**Calculated density and volume per atom for crystals of space group C2 that contain tellurium**

I calculated the density and volume per atom of 11 crystals of space group C2 that contain tellurium with PBEsol in the unnamed code, and the table below lists the results.

```
crystal        density (g/cm³)  volume per atom (Å³)
Cd3Te2Se                 6.529                28.463
Fe2Cu2Te3S               6.420                21.133
Cu5Sn2Te7                6.291                27.307
GaAg2BTe2Se2             6.155                23.922
In2Ag2TeSe3              5.871                28.632
ZnCd2Te3                 5.836                31.913
Ga2Ag2TeSe3              5.836                25.598
Ga2CuAgTe2S2             5.543                23.599
Mg2Cd2HgTeSe4            5.316                28.659
Cd6TeS5                  5.107                26.077
Zn5Te2S3                 5.043                22.337
```

In this set the density is lowest for Zn5Te2S3 (5.043 g/cm³) and highest for Cd3Te2Se (6.529 g/cm³). In this set the density does not follow the volume per atom in any clear way. The density follows from the mean atomic mass and the volume per atom: divide the first, in u, by the second, in Å³, and multiply by 1.6605 for g/cm³. Mean density: 5.528 g/cm³ over the 4 crystals that contain sulfur, 5.976 g/cm³ over the rest.